**Calculated Poisson's ratio, elastic constant C44 and lattice parameter a for crystals with the cubic Laves structure**

The table below lists the Poisson's ratio, elastic constant C44 and lattice parameter a of 9 crystals with the cubic Laves structure, all calculated with PET-OMat-S in UPET 0.3.1.

| crystal | Poisson's ratio | C44 (GPa) | a (Å) |
|---|---|---|---|
| ThOs2 | 0.4550 | 30 | 7.732 |
| ScIr2 | 0.3006 | 118 | 7.406 |
| ScFe2 | 0.2033 | 71 | 6.955 |
| KBi2 | 0.3269 | 14 | 9.596 |
| HfNi2 | 0.3226 | 81 | 6.903 |
| KPb2 | 0.4826 | 0 | 9.590 |
| ThRu2 | 0.4800 | 10 | 7.675 |
| CaPt2 | 0.3168 | 62 | 7.707 |
| MgAg2 | 0.3770 | 26 | 7.814 |

The lattice parameter a is largest for KBi2 (9.596 Å) and smallest for HfNi2 (6.903 Å). There is a general tendency for the elastic constant C44 to be lower where the lattice parameter a is larger. ThOs2 and ThRu2 go against this tendency: with a lattice parameter a of 7.732 Å, ThOs2 exceeds ThRu2 (7.675 Å) in this respect, yet its elastic constant C44, 30 GPa, is higher than that of ThRu2, 10 GPa. ThRu2 and CaPt2 differ little in lattice parameter a, at 7.675 Å and 7.707 Å, but clearly in elastic constant C44, at 10 GPa and 62 GPa.